Elastic constant C44, shear modulus and volume per atom of crystals that contain copper

The table below gives the elastic constant C44, shear modulus and volume per atom of 9 crystals that contain copper. All values come from MACE-MPA-0 calculations carried out in MACE.

| crystal | structure | C44 (GPa) | shear modulus (GPa) | volume per atom (Å³) |
|---|---|---|---|---|
| Mg2AlCuS4 | I-42m | 32 | 23.54 | 20.932 |
| GaCuS2 | P3m1 | 19 | 25.00 | 19.339 |
| Zn2CuO3 | P6_3mc | 23 | 28.25 | 12.217 |
| FeCu7 | Fm-3m | 78 | 45.27 | 12.121 |
| CoCu | WC type | 47 | 59.22 | 11.439 |
| TiAlNiCu | F-43m | 98 | 59.51 | 13.212 |
| Cu2PtRh | I-4m2 | 89 | 61.66 | 13.530 |
| FeCo3Cu3Mo | P-4m2 | 108 | 77.95 | 11.878 |
| Co3Cu2Pt3 | R3m | 62 | 80.51 | 13.376 |

The elastic constant C44 spans a range from 19 GPa for GaCuS2 to 108 GPa for FeCo3Cu3Mo. A higher shear modulus tends to go with a higher elastic constant C44 in this table. One exception concerns Co3Cu2Pt3 and TiAlNiCu: Co3Cu2Pt3 has the higher shear modulus, 80.51 GPa compared with 59.51 GPa, but its elastic constant C44, 62 GPa, is lower than the 98 GPa of TiAlNiCu. Consider CoCu and TiAlNiCu. Their shear modulus nearly coincides at 59.22 GPa and 59.51 GPa, while the elastic constant C44 takes the distinct values 47 GPa and 98 GPa.